For 13 crystals of space group Cm, we calculated the minimum direct gap, density and mean nearest-neighbour distance with revTPSS, running VASP. Here is what came out.

\begin{tabular}{lrrr}
\hline
crystal & minimum direct gap (eV) & density (g/cm³) & mean nearest-neighbour distance (Å) \\
\hline
Sc2HfGeO7 & 4.640 & 4.97 & 1.8991 \\
ZrWMoO8 & 2.887 & 4.33 & 1.8154 \\
Al2Ga3BN6 & 2.800 & 4.85 & 1.8004 \\
Al5InN6 & 2.473 & 4.09 & 1.9113 \\
Al2Ga2InAs5 & 0.960 & 4.74 & 2.4729 \\
ScGaIn2N4 & 0.792 & 5.76 & 2.0504 \\
SiGe & 0.774 & 3.88 & 2.3895 \\
AlIn4SbAs5P & 0.643 & 5.06 & 2.5602 \\
Al2Ga2InSb5 & 0.618 & 5.04 & 2.6762 \\
Y2Sc3AlN6 & 0.504 & 4.77 & 2.1752 \\
Y2AlIn3N6 & 0.480 & 6.83 & 2.2101 \\
Ge4SnTe4Se & 0.385 & 6.17 & 2.8021 \\
AlGaIn4As5P & 0.278 & 5.09 & 2.5340 \\
\hline
\end{tabular}

Where the mean nearest-neighbour distance is larger, the minimum direct gap is usually smaller. A case that breaks the pattern is Al2Ga2InAs5 next to Y2Sc3AlN6. Its mean nearest-neighbour distance is larger, 2.4729 Å compared with 2.1752 Å, and still its minimum direct gap is larger, 0.960 eV compared with 0.504 eV. A further exception is AlIn4SbAs5P compared with Y2AlIn3N6. Although the mean nearest-neighbour distance of AlIn4SbAs5P is larger (2.5602 Å versus 2.2101 Å), its minimum direct gap is larger (0.643 eV versus 0.480 eV). The minimum direct gap ranges from 0.278 eV for AlGaIn4As5P up to 4.640 eV for Sc2HfGeO7. Compare Sc2HfGeO7 and Al5InN6. Their mean nearest-neighbour distance values, 1.8991 Å and 1.9113 Å, are nearly equal, whereas their minimum direct gap values, 4.640 eV and 2.473 eV, are clearly apart.